## Computed values of elastic constant C11, volume per atom and transverse speed of sound for crystals that contain indium

The following table contains calculated elastic constant C11, volume per atom and transverse speed of sound for 9 crystals that contain indium. The calculations used SevenNet-0 as implemented in SevenNet 0.13.0.

| crystal | structure | C11 (GPa) | volume per atom (Å³) | transverse speed of sound (km/s) |
|---|---|---|---|---|
| In2Cd | antifluorite | 43 | 28.43 | 0.89 |
| GaInSb2 | P3m1 | 51 | 33.29 | 1.53 |
| KInPd | half-Heusler | 60 | 28.00 | 1.44 |
| GaIn6P7 | R3m | 97 | 25.62 | 2.54 |
| GaInP2 | P-4m2 | 105 | 23.49 | 2.54 |
| InNi2AuBi | P3m1 | 133 | 18.86 | 1.25 |
| InAu2Pd | I-4m2 | 143 | 18.04 | 0.96 |
| Zn2In2O5 | P6_3/mmc | 211 | 13.48 | 2.60 |
| Mg2GaIn3O8 | R-3m | 216 | 12.71 | 3.11 |

The volume per atom is largest for GaInSb2, at 33.29 Å³, and smallest for Mg2GaIn3O8, at 12.71 Å³. The elastic constant C11 tends to fall as the volume per atom rises across the table. Contrary to this tendency, the elastic constant C11 of GaInSb2 (51 GPa) is higher than that of In2Cd (43 GPa), even though the volume per atom of GaInSb2 (33.29 Å³) is larger than that of In2Cd (28.43 Å³).